## Results for crystals that contain germanium: density and volume per atom

For 19 crystals that contain germanium, the density and volume per atom were calculated with r2SCAN using VASP, and the results are gathered in the following table.

| crystal | density (g/cm³) | volume per atom (Å³) |
|---|---|---|
| Ac3Ge (P6_3/mmc) | 8.907 | 35.1 |
| GeSb2Te3Se (Imm2) | 5.803 | 31.8 |
| Ge2PbTe2Se (Cm) | 6.526 | 29.1 |
| Ge4Te3Se (C2/m) | 6.132 | 25.5 |
| Si3Ge3Sn2 (Cm) | 4.572 | 24.5 |
| Si3Ge4Pb (Pmm2) | 5.129 | 23.6 |
| ScGaGe (P6_3/mmc) | 5.810 | 17.8 |
| Si7Ge2SnC2 (Cm) | 3.793 | 17.7 |
| Zr4Ag4Si5Ge3 (I-42m) | 6.879 | 17.4 |
| GeO2 (Pccn) | 3.606 | 16.1 |
| TiTaSiGe (Pmm2) | 8.678 | 15.8 |
| PdPtSiGe (Pmc2_1) | 10.691 | 15.6 |
| Na4GeO3 (Cc) | 2.930 | 15.1 |
| Mo3Si4Ge2 (Fmm2) | 7.224 | 13.9 |
| W3Si5Ge (Fmm2) | 10.296 | 13.7 |
| Ni2Ru5Si2Ge2 (P3m1) | 9.223 | 13.5 |
| Zr2TiGeO8 (Cm) | 4.550 | 13.1 |
| MgZnGe2O4 (Cm) | 4.816 | 12.9 |
| Si6GeSnO16 (C2/m) | 5.022 | 8.5 |

Within this set, Ac3Ge has the largest volume per atom, at 35.1 Å³, whereas Si6GeSnO16 has the smallest volume per atom, at 8.5 Å³. In this table, the density and the volume per atom do not appear to be related in any clear way. The relation used here is that density equals mean atomic mass over volume per atom, with the result in g/cm³ obtained by multiplying by 1.6605 when mass is in u and volume in Å³. A close match in density does not guarantee a similar volume per atom: Si3Ge3Sn2 and Zr2TiGeO8, with 4.572 g/cm³ and 4.550 g/cm³, have a volume per atom of 24.5 Å³ and 13.1 Å³ respectively.